This table presents the band gap and effective electron mass of 11 crystals that contain zirconium. The values were computed with LAK using VASP 6.6.1. All calculations start from geometries that had been relaxed with PBE.

```
crystal             band gap (eV)  electron mass (mₑ)
ZrHfTi2O8 (Imm2)             2.85                 1.4
ZrGeO4 (P4/nbm)              4.14                 1.3
Zr3Hf2O10 (R-3m)             4.02                 1.1
BaZr2PbO6 (P4/mmm)           3.83                 0.9
CaZr2PbO6 (P4/mmm)           3.40                 0.7
Sr2ZrHfO6 (I4/m)             4.52                 0.7
Mg2ZrGeO6 (R3)               4.66                 0.6
Sr3Zr2O7 (I4/mmm)            3.87                 0.6
LiZr2AlO6 (Pmm2)             2.83                 0.6
BaSrZr2O6 (Pmma)             3.86                 0.5
Zr2HfSnO8 (P-4m2)            3.28                 0.5
```

Within this set, the band gap does not follow the effective electron mass in any recognizable way. Such calculations leave open whether every crystal listed can be made. Some exist only on paper.